Here we turn to 6 crystals of two elements, whose mean nearest-neighbour distance, Young's modulus, elastic constant C12 and Poisson's ratio were calculated with PBE. All calculations were made in Quantum ESPRESSO, and the table below sets out the results.

| crystal | structure | mean nearest-neighbour distance (Å) | Young's modulus (GPa) | C12 (GPa) | Poisson's ratio |
|---|---|---|---|---|---|
| SiC | P6_3mc | 1.8949 | 432.0 | 104 | 0.1627 |
| TiO2 | rutile | 1.9591 | 279.1 | 171 | 0.2780 |
| Al2Pd | antifluorite | 2.5735 | 90.3 | 92 | 0.3631 |
| Fe3Pd | Cu3Au type | 2.6388 | 53.4 | 159 | 0.4444 |
| Li3Bi | Fm-3m | 2.9078 | 51.4 | 23 | 0.2003 |
| Rb2Te | antifluorite | 3.7243 | 14.2 | 7 | 0.2922 |

In this table the mean nearest-neighbour distance and the Young's modulus put the crystals in precisely opposite orders. The largest mean nearest-neighbour distance in the table belongs to Rb2Te (3.7243 Å), the smallest to SiC (1.8949 Å).